**Density and mean nearest-neighbour distance for crystals that contain bismuth**

10 crystals that contain bismuth, each with its density and mean nearest-neighbour distance. The numbers come from my revPBE+D3(BJ) calculations in CP2K 2026.2.

```
crystal               density (g/cm³)  mean nearest-neighbour distance (Å)
AuBiSe2 (R-3m)                 10.089                                2.816
BiSbTe3 (R3m)                   7.429                                3.061
AgBiSe2 (R-3m)                  8.318                                2.843
Ba3Ca3InBiO2 (P-4m2)            5.243                                2.741
AuBiSe2 (P3m1)                  8.520                                2.716
Ca12BiSb3P2O3 (Fmm2)            3.873                                2.594
CuBiSe2 (R-3m)                  8.374                                2.709
BiSb3Te5Se (R3m)                7.121                                3.001
InBiSe2 (R-3m)                  7.332                                2.990
BiSb3Te5S (Cm)                  6.988                                2.971
```

The mean nearest-neighbour distance is largest for BiSbTe3, with 3.061 Å, and smallest for Ca12BiSb3P2O3, with 2.594 Å. There is no obvious link between the density and the mean nearest-neighbour distance in these data.